For 9 films with (110) faces, the electron affinity, ionisation energy and band gap were calculated with GPAW 26.7.0 at the PBE level and are given in the table. Before the calculations, the structures were relaxed using PBEsol.

\begin{tabular}{lrrrrr}
\hline
crystal & crystal structure & film & electron affinity (eV) & ionisation energy (eV) & band gap (eV) \\
\hline
BC2N(110) & P222\_1 & 12.8 Å & 5.2 & 5.5 & 0.35 \\
InN(110) & zinc blende & 10.6 Å & 4.8 & 5.2 & 0.44 \\
GaSb(110) & zinc blende & 8.6 Å & 3.7 & 4.4 & 0.62 \\
CdTe(110) & zinc blende & 13.8 Å & 3.9 & 5.2 & 1.32 \\
CdS(110) & zinc blende & 14.4 Å & 4.5 & 6.0 & 1.48 \\
ZnTe(110) & zinc blende & 6.4 Å & 3.6 & 5.2 & 1.59 \\
BeTe(110) & zinc blende & 11.9 Å & 3.6 & 5.2 & 1.65 \\
MgO(110) & rock salt & 13.4 Å & 2.5 & 4.6 & 2.18 \\
C(110) & diamond & 3.8 Å, H-capped & 1.1 & 3.9 & 2.74 \\
\hline
\end{tabular}

A higher ionisation energy usually goes together with a larger electron affinity in this table. The trend is broken by ZnTe(110) and GaSb(110). With 5.2 eV, ZnTe(110) has a higher ionisation energy than GaSb(110) with 4.4 eV, but the electron affinity of ZnTe(110) (3.6 eV) is smaller than that of GaSb(110) (3.7 eV). Of all crystals in the table, CdS(110) has the highest ionisation energy, at 6.0 eV. C(110) has the lowest, at 3.9 eV.